### Exercise: formation energies across crystals of space group P6/mmm

Using VASP 6.6.1 with PBEsol, formation energies were computed for 16 crystals of space group P6/mmm, and these values make up the table below. Mean atomic masses need no calculation of this kind, since they follow from the formula.

| crystal | mean atomic mass (u) | formation energy (eV/atom) |
|---|---|---|
| CaW6O18 | 57.2 | -2.2865 |
| LaRh3B2 | 78.2 | -0.6998 |
| La2Zn3Pd4Ge3 | 93.1 | -0.6432 |
| YSi2 | 48.4 | -0.6166 |
| LaRu3SiGe | 90.5 | -0.5457 |
| EuAu5 | 189.5 | -0.4408 |
| BaTaIr6Si4 | 132.0 | -0.3906 |
| TaCo6Ge6 | 74.6 | -0.3008 |
| BaSrGa10 | 76.8 | -0.2608 |
| LiGa2 | 48.8 | -0.2510 |
| LaAg3Si2 | 86.4 | -0.1857 |
| NbP2 | 51.6 | -0.0135 |
| LaIn3Si2 | 89.9 | -0.0135 |
| LiHgC12 | 25.1 | -0.0071 |
| InTlSb4 | 134.4 | 0.0582 |
| Si2Sn | 58.3 | 0.3505 |

Reading down the column, Si2Sn has the highest formation energy, 0.3505 eV/atom, and CaW6O18 the lowest, -2.2865 eV/atom. For this set, knowing formation energy tells us little about mean atomic mass.